We used VASP with r2SCAN to calculate the band gap on the k-point mesh and net spin moment per atom of 10 crystals of three elements. The table shows the values. Before these calculations, the structures were relaxed with PBE+U. Gaps under 0.1 eV are given as zero.

```
crystal     structure  gap on the k-point mesh (eV)  net moment per atom (μB)
Mn3CdO6          Cmmm                           0.0                      1.01
V2CuO4            P-1                           0.0                      0.43
Na4CrO4           P-1                           1.6                      0.22
Co2Te2O9         Fdd2                           0.0                      0.23
V3SiO8           I222                           0.2                      0.25
CsNi2F7          Cmmm                           0.7                      0.00
Sr4Fe6O13        Fmm2                           2.2                      0.00
CsV3F10          Pmma                           0.8                      0.00
Mn2GeO4    P2_12_12_1                           1.3                      0.00
K3Mn2F7        I4/mmm                           3.3                      0.00
```

The band gap on the k-point mesh tends to fall as the net spin moment per atom rises. An exception is Na4CrO4. Its net spin moment per atom is larger than that of CsNi2F7 (0.22 μB against 0.00 μB), but its band gap on the k-point mesh is larger: 1.6 eV against 0.7 eV.